### Point defects in crystals that contain silicon and their distance to the site's neighbours, change in volume per atom and density of states near the Fermi level

The table holds 15 point defects in crystals that contain silicon. It lists their distance to the site's neighbours, change in volume per atom and density of states near the Fermi level. VASP was used to compute these with PBEsol.

| crystal | crystal structure | defect | mean distance to neighbours (Å) | change in volume (%) | DOS within 0.4 eV of the Fermi level (states/eV per atom) |
|---|---|---|---|---|---|
| Si5Ge2C3 | I-4m2 | 20% In | 2.193 | 7.165 | 0.16 |
| Si2GeC | Pmn2_1 | 6.25% In | 2.244 | 2.908 | 0.09 |
| Co3NiSi8 | Pm-3m | As-doped, cell of 24 atoms | 2.327 | 1.069 | 0.25 |
| SiGe2C | P3m1 | As-doped, cell of 36 atoms | 2.363 | 0.897 | 0.16 |
| PdPt3Si4 | Amm2 | 16.7% Co | 2.392 | −3.002 | 0.15 |
| NiSi | Pmmn | 25% Al | 2.399 | 1.623 | 0.22 |
| Si8GeC3 | P3m1 | S-doped, cell of 36 atoms | 2.462 | 4.230 | 0.20 |
| Ni6SiGe | P4/mmm | 4.17% Al | 2.483 | 1.058 | 0.50 |
| NiPdSi | P-62m | 16.7% Ge | 2.516 | 1.160 | 0.28 |
| Co3RuSi4 | R3 | 25% Al | 2.602 | 2.160 | 0.64 |
| NiPdSiGe | Pmm2 | 12.5% Sn | 2.689 | 1.640 | 0.29 |
| AlMoSi | P3_212 | Sn-doped, cell of 27 atoms | 2.740 | 1.788 | 0.46 |
| HfPtSi2 | Pmn2_1 | As-doped, cell of 32 atoms | 2.774 | 1.349 | 0.36 |
| HfNi2Si2 | I4/mmm | Nb-doped, cell of 25 atoms | 2.937 | −0.879 | 0.53 |
| Y2Sc2Si3 | P-6m2 | Sb-doped, cell of 28 atoms | 3.090 | 3.093 | 0.61 |

The density of states near the Fermi level ranges from 0.09 states/eV per atom to 0.64 states/eV per atom. The low end is Si2GeC with 6.25% In. The high end is Co3RuSi4 with 25% Al. The density of states near the Fermi level mostly grows with the distance to the site's neighbours. A few crystals may break this pattern. NiPdSiGe with 12.5% Sn and Ni6SiGe with 4.17% Al go against this tendency. NiPdSiGe with 12.5% Sn has the larger distance to the site's neighbours, 2.689 Å against 2.483 Å. Yet its density of states near the Fermi level is lower, 0.29 states/eV per atom against 0.50 states/eV per atom. The distance to the site's neighbours hardly differs between S-doped Si8GeC3 and Ni6SiGe with 4.17% Al. It is 2.462 Å and 2.483 Å. The density of states near the Fermi level is clearly different, at 0.20 states/eV per atom and 0.50 states/eV per atom.